My calculations with LDA in SIESTA gave the ionisation energy, minimum direct gap and electron affinity of the 10 films that contain nitrogen shown in the table. The atomic positions and cell shapes come from a relaxation that I had done before with PBEsol.

| crystal | crystal structure | film | ionisation energy (eV) | minimum direct gap (eV) | electron affinity (eV) |
|---|---|---|---|---|---|
| ZnSiN2(11-20) | R-3m | 8.5 Å | 5.5 | 1.537 | 4.0 |
| MgGeN2(100) | Pna2_1 | 13.7 Å | 4.9 | 1.476 | 3.5 |
| GaAlN2(110) | P4/mmm | 10.3 Å | 4.7 | 1.213 | 4.1 |
| YScInN3(010) | Imm2 | 7.0 Å | 4.0 | 1.312 | 2.9 |
| ZnGeN2(100) | Pna2_1 | 8.2 Å | 5.7 | 1.251 | 4.5 |
| GaN(10-10) | wurtzite | 8.3 Å | 5.9 | 1.814 | 4.2 |
| AlN(110) | rock salt | 17.2 Å | 4.8 | 1.341 | 3.6 |
| GaInSbN(11-20) | P3m1 | 7.8 Å | 4.6 | 0.359 | 4.4 |
| Sc3In2N5(100) | C2/m | 9.3 Å | 3.8 | 0.256 | 3.5 |
| Si2CN4(100) | Aea2 | 8.3 Å | 6.8 | 3.570 | 3.3 |

When I compared the minimum direct gap with the ionisation energy, a larger minimum direct gap was most of the time linked to a higher ionisation energy. For MgGeN2(100) and ZnGeN2(100), the relation is reversed. The minimum direct gap of MgGeN2(100) is larger (1.476 eV against 1.251 eV), but its ionisation energy is lower (4.9 eV against 5.7 eV). The comparison of YScInN3(010) with GaAlN2(110) breaks the tendency too: YScInN3(010) has a larger minimum direct gap, 1.312 eV rather than 1.213 eV, but an ionisation energy that is lower, 4.0 eV rather than 4.7 eV.